Listed are 11 films that contain oxygen with their ionisation energy and band gap, as calculated with HSE06@PBE in GPAW. The crystal structures were relaxed beforehand with r2SCAN.

```
crystal        crystal structure    film  ionisation energy (eV)  band gap (eV)
KClO3(11-20)                 R3m   8.6 Å                   7.537           6.73
HfO2(100)               P4_2/nmc   8.9 Å                   6.248           4.86
MgTaNbO6(100)            P-42_1m   9.5 Å                   9.141           4.84
SiGeO4(001)                 P2_1   7.0 Å                   9.423           4.89
LuYO3(11-20)                P3m1   3.6 Å                   5.984           4.27
Li2SiO3(110)              Cmc2_1   9.3 Å                   6.997           5.80
GeO2(001)               P4_12_12  18.0 Å                   9.392           4.11
CaMoO4(001)               I4_1/a   8.5 Å                   8.583           5.24
ZnO(110)             zinc blende   9.7 Å                   7.404           2.78
In2O3(0001)                 R-3c   9.8 Å                   7.474           2.80
SnO2(001)                  Fd-3m   9.0 Å                   7.542           2.66
```

Across the table, band gap does not follow ionisation energy in any evident way. The band gap ranges from 2.66 eV for SnO2(001) to 6.73 eV for KClO3(11-20).